## Young's modulus, bulk modulus and minimum optical phonon frequency of crystals that contain platinum

For 19 crystals that contain platinum, the Young's modulus, bulk modulus and minimum optical phonon frequency given below were calculated with EAM, using LAMMPS. The column of mean atomic mass depends only on the formula of each crystal, not on the calculations.

| crystal | structure | Young's modulus (GPa) | bulk modulus (GPa) | min. optical phonon at Γ (cm⁻¹) | mean atomic mass (u) |
|---|---|---|---|---|---|
| Al2Cu4Pt | R3m | 84 | 97.58 | 38 | 71.89 |
| Fe3Ni7PdPt | Pmmm | 145 | 162.02 | 84 | 73.32 |
| FeCo2Ni4Pt | P4mm | 172 | 182.02 | 116 | 75.45 |
| Ni2Cu4Pt | R3m | 146 | 140.40 | 40 | 80.95 |
| CoCu9Pt2 | P4/mmm | 146 | 152.39 | 72 | 85.08 |
| Co3NiPdPt | Pmm2 | 157 | 191.23 | 66 | 89.50 |
| Fe2CoPt | Cmmm | 121 | 171.07 | 82 | 91.43 |
| Fe5Ni4Pt3 | Pm | 126 | 180.60 | 44 | 91.60 |
| Fe3CoNi5Pt3 | Pmm2 | 151 | 188.24 | 74 | 92.10 |
| CoNi2Pt | R-3m | 161 | 182.57 | 66 | 92.85 |
| AlCuPt | half-Heusler | 21 | 135.41 | 177 | 95.20 |
| FeCoPt | P3m1 | 133 | 176.64 | 76 | 103.29 |
| CoNiPt | I4mm | 154 | 192.52 | 127 | 104.24 |
| TiFeNi3Pt3 | P-4m2 | 145 | 193.43 | 91 | 108.13 |
| Cu3Pt2 | I4/mmm | 139 | 152.10 | 82 | 116.16 |
| Co2NiPt3 | Cmmm | 172 | 227.56 | 101 | 126.97 |
| Fe7PdPt8 | Cmmm | 170 | 224.86 | 49 | 128.62 |
| CuPt2W | P4/mmm | 132 | 187.73 | 70 | 159.39 |
| Pd2Pt3 | R-3m | 178 | 269.51 | 43 | 159.62 |

The Young's modulus ranges from 21 GPa for AlCuPt to 178 GPa for Pd2Pt3. Crystals with a higher bulk modulus generally have a higher Young's modulus as well.

Although Fe5Ni4Pt3 has a higher bulk modulus than Ni2Cu4Pt (180.60 GPa and 140.40 GPa), its Young's modulus of 126 GPa is lower than the 146 GPa of Ni2Cu4Pt. The mean Young's modulus is 111 GPa for the 6 crystals that contain copper and 153 GPa for the rest.